In the following table, 9 point defects in crystals that contain zirconium are compared by their distance to the site's neighbours, substitution energy and change in volume per atom, as calculated with PBE in VASP.

<table>
<tr><th>crystal</th><th>crystal structure</th><th>defect</th><th>mean distance to neighbours (Å)</th><th>substitution energy (eV)</th><th>change in volume (%)</th></tr>
<tr><td>ZrCd2</td><td>cubic Laves</td><td>Au-doped, cell of 24 atoms</td><td>2.819</td><td>−0.5</td><td>−0.672</td></tr>
<tr><td>ZrTiC2</td><td>R-3m</td><td>Hf-doped, cell of 28 atoms</td><td>2.299</td><td>−0.2</td><td>−0.315</td></tr>
<tr><td>ZrHfCu2Si4</td><td>P4mm</td><td>Ga-doped, cell of 32 atoms</td><td>2.500</td><td>0.6</td><td>0.578</td></tr>
<tr><td>ZrNi5</td><td>F-43m</td><td>V-doped, cell of 24 atoms</td><td>2.733</td><td>1.8</td><td>−2.225</td></tr>
<tr><td>ZrTi2N3</td><td>I4/mmm</td><td>W-doped, cell of 30 atoms</td><td>2.224</td><td>3.4</td><td>0.231</td></tr>
<tr><td>Sr2ZrHfO6</td><td>I4/m</td><td>K-doped, cell of 40 atoms</td><td>2.916</td><td>4.2</td><td>0.667</td></tr>
<tr><td>ZrSi2Ge3N8</td><td>Imm2</td><td>Bi-doped, cell of 28 atoms</td><td>2.267</td><td>4.3</td><td>5.192</td></tr>
<tr><td>ZrP2O7</td><td>Pa-3</td><td>N-doped, cell of 40 atoms</td><td>1.599</td><td>4.6</td><td>0.215</td></tr>
<tr><td>ZrN</td><td>rock salt</td><td>Sn-doped, cell of 32 atoms</td><td>2.345</td><td>6.0</td><td>1.388</td></tr>
</table>

Across the table, the substitution energy is usually higher where the change in volume per atom is larger. The tendency does not hold for Hf-doped ZrTiC2 and V-doped ZrNi5: Hf-doped ZrTiC2 has the larger change in volume per atom of the two, −0.315 % against −2.225 %, but its substitution energy, −0.2 eV, is lower than that of V-doped ZrNi5, 1.8 eV. For the 3 crystals that contain nitrogen, the mean substitution energy comes to 4.6 eV, whereas the other crystals average 1.8 eV. At 6.0 eV, Sn-doped ZrN has the highest substitution energy in the table, and Au-doped ZrCd2, at −0.5 eV, has the lowest. Each defect is neutral, and its energy is taken relative to the pure elements with which atoms are exchanged.